For 9 crystals of two elements we calculated Fermi velocities with PBEsol, using Elk 10.4.9, and collected the results in the table. The geometries were taken from an earlier relaxation with LDA. The column for mean atomic mass is taken from the formula, not from the calculations.

| crystal | structure | mean Fermi velocity (×10⁵ m/s) | mean atomic mass (u) |
|---|---|---|---|
| GaSi | zinc blende | 7.90 | 48.9 |
| GaP | NiAs type | 7.70 | 50.3 |
| NbN | rock salt | 9.16 | 53.5 |
| TiMo | CsCl type | 4.53 | 71.9 |
| MnMo | CsCl type | 3.52 | 75.4 |
| HfSi | Cmmm | 5.42 | 103.3 |
| CdAg | CsCl type | 14.73 | 110.1 |
| AgW | Cmme | 6.02 | 145.9 |
| PtW | P4/nmm | 5.87 | 189.5 |

No crystal here exceeds the Fermi velocity of CdAg, which is 14.73 ×10⁵ m/s, and none falls below that of MnMo, which is 3.52 ×10⁵ m/s. In this table, the mean atomic mass and the Fermi velocity are not related in any clear way.